The following 15 single layers are listed with their ionisation energy, effective electron mass and effective hole mass, as calculated with r2SCAN in the program VASP.

```json
[
  {"crystal": "BiSb3Te3Se3", "ionisation energy (eV)": 5.343, "electron mass (mₑ)": 0.13, "hole mass (mₑ)": 0.50},
  {"crystal": "PbS", "ionisation energy (eV)": 4.635, "electron mass (mₑ)": 0.17, "hole mass (mₑ)": 0.19},
  {"crystal": "PbBr2", "ionisation energy (eV)": 7.287, "electron mass (mₑ)": 0.35, "hole mass (mₑ)": 2.20},
  {"crystal": "Mg2Br3Cl", "ionisation energy (eV)": 7.061, "electron mass (mₑ)": 0.37, "hole mass (mₑ)": 0.80},
  {"crystal": "PtTe2", "ionisation energy (eV)": 4.923, "electron mass (mₑ)": 0.38, "hole mass (mₑ)": 0.47},
  {"crystal": "W2MoSe2S4", "ionisation energy (eV)": 5.770, "electron mass (mₑ)": 0.39, "hole mass (mₑ)": 0.46},
  {"crystal": "W2MoTe2Se2S2", "ionisation energy (eV)": 5.265, "electron mass (mₑ)": 0.39, "hole mass (mₑ)": 0.48},
  {"crystal": "ZrSe2", "ionisation energy (eV)": 6.019, "electron mass (mₑ)": 0.42, "hole mass (mₑ)": 0.20},
  {"crystal": "TiSn3S8", "ionisation energy (eV)": 6.807, "electron mass (mₑ)": 0.45, "hole mass (mₑ)": 0.35},
  {"crystal": "Ge6Pb2Se5S3", "ionisation energy (eV)": 5.082, "electron mass (mₑ)": 0.45, "hole mass (mₑ)": 0.48},
  {"crystal": "Hf4TeSe3S4", "ionisation energy (eV)": 5.763, "electron mass (mₑ)": 0.56, "hole mass (mₑ)": 0.21},
  {"crystal": "CaI2", "ionisation energy (eV)": 7.068, "electron mass (mₑ)": 0.65, "hole mass (mₑ)": 0.61},
  {"crystal": "ZrHfSn2S8", "ionisation energy (eV)": 6.959, "electron mass (mₑ)": 0.80, "hole mass (mₑ)": 0.38},
  {"crystal": "VReTe4", "ionisation energy (eV)": 4.904, "electron mass (mₑ)": 0.80, "hole mass (mₑ)": 1.05},
  {"crystal": "SrO", "ionisation energy (eV)": 3.402, "electron mass (mₑ)": 0.87, "hole mass (mₑ)": 0.62}
]
```

The highest ionisation energy in the table belongs to PbBr2 (7.287 eV), the lowest to SrO (3.402 eV). No consistent pattern links the effective hole mass to the ionisation energy in these data. The effective hole mass does not settle the ionisation energy, as CaI2 and SrO show. Their effective hole mass is close (0.61 mₑ against 0.62 mₑ), while their ionisation energy is 7.068 eV against 3.402 eV.